For 12 crystals that contain gallium, the formation energy and mean nearest-neighbour distance were calculated with PBE in VASP 6.6.1. The results follow. Mean atomic masses are taken from the formulas, not from the calculations.

```
crystal               mean atomic mass (u)  formation energy (eV/atom)  mean nearest-neighbour distance (Å)
AlGaIn2N4 (I-42m)                     47.8                       −0.36                               1.9959
Ga3BiN4 (Pm)                          59.3                        0.01                               2.0025
ScAl2Ga2N5 (C2/m)                     30.8                       −0.82                               2.0604
GaAgSn2O6 (R3)                        51.1                       −1.33                               2.0682
Al2Ga2AsP2N (Pm)                      43.0                       −0.35                               2.1803
Ga7BiAs3N3 (R3m)                      68.8                        0.00                               2.1888
YGa2Ni2C (I4/mmm)                     59.6                       −0.24                               2.2017
GaInAsN (I2_12_12_1)                  68.4                        0.02                               2.2121
Y3Sc3GaN7 (R3m)                       40.7                       −1.50                               2.3061
Al3GaPd4 (R3)                         72.0                       −0.84                               2.5720
GaIn5As5P (Cm)                        87.5                       −0.25                               2.5873
AlGaIn2Se6 (P-6m2)                    80.0                       −0.46                               2.6059
```

AlGaIn2Se6 shows the largest mean nearest-neighbour distance of the set, 2.6059 Å, and AlGaIn2N4 the smallest, 1.9959 Å. A higher mean atomic mass generally goes with a larger mean nearest-neighbour distance. An exception is Ga3BiN4. With a higher mean atomic mass than Y3Sc3GaN7 (59.3 u and 40.7 u), it has the smaller mean nearest-neighbour distance (2.0025 Å and 2.3061 Å).